**Crystals of space group Pmm2: density and mean nearest-neighbour distance**

Values of density and mean nearest-neighbour distance for 13 crystals of space group Pmm2. They were calculated in tblite 0.8.0 with GFN1-xTB. Unlike the other columns, the mean atomic mass is derived from the formula.

```json
[
  {"crystal": "GaIn5AsP5", "density (g/cm³)": 4.669, "mean atomic mass (u)": 72.80, "mean nearest-neighbour distance (Å)": 2.55},
  {"crystal": "Si2Ge3Sn3", "density (g/cm³)": 4.885, "mean atomic mass (u)": 78.77, "mean nearest-neighbour distance (Å)": 2.54},
  {"crystal": "Al5GaP6", "density (g/cm³)": 2.504, "mean atomic mass (u)": 32.54, "mean nearest-neighbour distance (Å)": 2.40},
  {"crystal": "AlGaAsP", "density (g/cm³)": 3.787, "mean atomic mass (u)": 50.65, "mean nearest-neighbour distance (Å)": 2.41},
  {"crystal": "AlGa5As6", "density (g/cm³)": 4.827, "mean atomic mass (u)": 68.76, "mean nearest-neighbour distance (Å)": 2.47},
  {"crystal": "Al3GaAsP3", "density (g/cm³)": 3.048, "mean atomic mass (u)": 39.81, "mean nearest-neighbour distance (Å)": 2.40},
  {"crystal": "Ga5BAs6", "density (g/cm³)": 5.097, "mean atomic mass (u)": 67.41, "mean nearest-neighbour distance (Å)": 2.36},
  {"crystal": "In4AsN3", "density (g/cm³)": 6.258, "mean atomic mass (u)": 72.03, "mean nearest-neighbour distance (Å)": 2.27},
  {"crystal": "Al2InP3", "density (g/cm³)": 3.147, "mean atomic mass (u)": 43.62, "mean nearest-neighbour distance (Å)": 2.42},
  {"crystal": "AlB7P8", "density (g/cm³)": 2.129, "mean atomic mass (u)": 21.90, "mean nearest-neighbour distance (Å)": 1.89},
  {"crystal": "Al2AsP", "density (g/cm³)": 3.089, "mean atomic mass (u)": 39.96, "mean nearest-neighbour distance (Å)": 2.39},
  {"crystal": "AlIn3SbP3", "density (g/cm³)": 4.606, "mean atomic mass (u)": 73.27, "mean nearest-neighbour distance (Å)": 2.53},
  {"crystal": "Ga2In2AsN3", "density (g/cm³)": 6.010, "mean atomic mass (u)": 60.75, "mean nearest-neighbour distance (Å)": 2.14}
]
```

In4AsN3 has the highest density in the table, 6.258 g/cm³. AlB7P8 has the lowest density, 2.129 g/cm³. A higher density mostly goes with a higher mean atomic mass in this table. Ga2In2AsN3 goes against this: its density is higher than that of AlIn3SbP3 (6.010 g/cm³ against 4.606 g/cm³), yet its mean atomic mass is lower (60.75 u against 73.27 u). AlIn3SbP3 is less dense than Ga2In2AsN3 although its atoms are heavier. The reason is that they take up more room: 26.41 Å³ per atom against 16.79 Å³. Ga5BAs6 and GaIn5AsP5 do not follow the trend either. The density of Ga5BAs6 (5.097 g/cm³) is higher than that of GaIn5AsP5 (4.669 g/cm³), but the mean atomic mass of Ga5BAs6 (67.41 u) is lower than the mean atomic mass of GaIn5AsP5 (72.80 u). The volume per atom of GaIn5AsP5 is 25.89 Å³, against 21.96 Å³ for Ga5BAs6. This is why GaIn5AsP5 is the less dense of the two, despite its heavier atoms. The mean density is 3.372 g/cm³ over the 8 crystals that contain phosphorus. Over the others it is 5.415 g/cm³.